# Films that contain indium, calculated minimum direct gap and electron affinity

This table holds calculated minimum direct gap and electron affinity for 8 films that contain indium. The method is PBEsol, and the program is SIESTA 5.4.2. The structures used here were relaxed with r2SCAN in advance.

```
crystal	crystal structure	film	minimum direct gap (eV)	electron affinity (eV)
AlGa3InP5(11-20)	R3m	5.9 Å	0.58	4.9
InN(10-10)	wurtzite	9.2 Å	0.45	4.6
GaInAsN(11-20)	P3m1	5.6 Å	0.72	4.6
InAgSe2(110)	I-42d	10.9 Å	1.06	4.5
Al2In2P3N(11-20)	P3m1	5.8 Å	1.06	4.2
InAlN2(11-20)	R3m	8.3 Å	0.85	4.2
ScInN2(010)	Pmc2_1	12.2 Å	1.66	3.9
In5P3N2(11-20)	R3m	3.9 Å	1.65	3.7
```

Electron affinity ranges from 3.7 eV for In5P3N2(11-20) to 4.9 eV for AlGa3InP5(11-20). Crystals with a larger minimum direct gap mostly have a smaller electron affinity. Against this tendency, the minimum direct gap of InAgSe2(110) exceeds that of InAlN2(11-20) (1.06 eV against 0.85 eV), while its electron affinity is larger: 4.5 eV against 4.2 eV.